# Films with (0001) faces, minimum direct gap, ionisation energy, electron affinity and mean nearest-neighbour distance

Here are calculated minimum direct gap, ionisation energy, electron affinity and mean nearest-neighbour distance for 8 films with (0001) faces. The calculations were done with PBEsol in VASP.

```
crystal,crystal structure,film,minimum direct gap (eV),ionisation energy (eV),electron affinity (eV),mean nearest-neighbour distance (Å)
ScAl5O9(0001),–,"13 Å, Sc at the surface",1.95,2.90,1.01,1.85
YGa3O6(0001),–,"9 Å, Y at the surface",1.67,2.53,1.05,1.92
Y2Al8O15(0001),–,"11 Å, Y at the surface",0.77,1.76,1.08,1.86
La2O3(0001),P-3m1,6.0 Å,4.06,5.63,1.69,2.41
YIn3O6(0001),–,"10 Å, Y at the surface",2.09,3.78,1.91,2.10
MgSnO3(0001),R-3,18.8 Å,2.96,6.15,3.31,2.02
GeO2(0001),P3_121,9.5 Å,3.59,8.25,4.75,1.74
Te(0001),–,"12 Å, Te at the surface",0.53,5.25,5.07,3.05
```

As a rule, the higher the ionisation energy, the larger the electron affinity, although the trend is not strict. One exception is ScAl5O9(0001): its ionisation energy is higher than that of Y2Al8O15(0001) (2.90 eV against 1.76 eV), yet its electron affinity is smaller (1.01 eV against 1.08 eV).

MgSnO3(0001) and Te(0001) likewise do not fit. Of the two, MgSnO3(0001) has the higher ionisation energy, 6.15 eV as opposed to 5.25 eV, yet I get an electron affinity of 3.31 eV for MgSnO3(0001), which is smaller than the 5.07 eV of Te(0001). Of the entries, 3 contain yttrium. Their mean electron affinity is 1.35 eV, while the other crystals come to 3.17 eV.